The maximum atomic spin moment and density of states near the Fermi level of crystals of three elements

The table below lists the maximum atomic spin moment and density of states near the Fermi level of 10 crystals of three elements, all calculated with PBE in SIESTA. The crystal structures used here had been relaxed beforehand with a different method, PBEsol.

| crystal | structure | max. spin moment of an atom (μB) | DOS within 0.2 eV of the Fermi level (states/eV per atom) |
|---|---|---|---|
| Ti3InO6 | R3 | 0.9 | 0.472 |
| Co2Ni2Pt | R-3m | 1.8 | 1.203 |
| Hf2FePt3 | R-3m | 2.4 | 0.824 |
| Co2NiRu3 | P-3m1 | 1.0 | 1.302 |
| CoRhRu | I4mm | 0.9 | 1.283 |
| Mn2Ni3Ir3 | P4mm | 2.9 | 0.856 |
| NbVS4 | P2/m | 1.2 | 0.563 |
| FePdB2 | Imma | 1.0 | 0.462 |
| HfCr2N3 | I4/mmm | 2.6 | 0.320 |
| Co3NiIr2 | C2/m | 1.6 | 1.285 |

Knowing the density of states near the Fermi level of a crystal here tells us little about its maximum atomic spin moment.